# Calculated values of formation energy, mean nearest-neighbour distance and minimum direct gap: crystals that contain selenium

Listed here are 10 crystals that contain selenium together with their formation energy, mean nearest-neighbour distance and minimum direct gap, as calculated in VASP at the r2SCAN level.

```
crystal	formation energy (eV/atom)	mean nearest-neighbour distance (Å)	minimum direct gap (eV)
AlHgAsSe (R3m)	-0.4645	2.4583	0.671
Na2YSe2F (Cmmm)	-2.1592	2.5702	2.042
Cd2SeS (Pmn2_1)	-0.7700	2.5748	1.177
Mg6CdTe4Se3 (R3m)	-1.1336	2.6728	1.782
CdHgSnSe3 (P3m1)	-0.3589	2.7034	0.850
LiAsSe2 (R-3m)	-0.5842	2.7199	1.410
Ge4TeSeS2 (C2/m)	-0.0790	2.7240	0.207
Na3CaYSe4 (P-43m)	-1.5039	2.8074	3.293
Ca2MgSe3 (Immm)	-1.9998	2.8398	3.175
RbCa2AsSe (I-4m2)	-1.2402	2.9248	1.142
```

Ge4TeSeS2 has the highest formation energy in the table, at −0.0790 eV/atom, while Na2YSe2F has the lowest, at −2.1592 eV/atom. Crystals with a larger minimum direct gap generally have a lower formation energy, though not without exception. The tendency does not hold for LiAsSe2 and RbCa2AsSe. Although LiAsSe2 has a larger minimum direct gap (1.410 eV, against 1.142 eV for RbCa2AsSe), its formation energy of −0.5842 eV/atom is higher than the −1.2402 eV/atom of RbCa2AsSe. Crystals that contain calcium, of which there are 3, have a mean formation energy of −1.5813 eV/atom. The rest average −0.7928 eV/atom. These calculations say nothing about whether every crystal listed can be made, and some of them exist only on paper.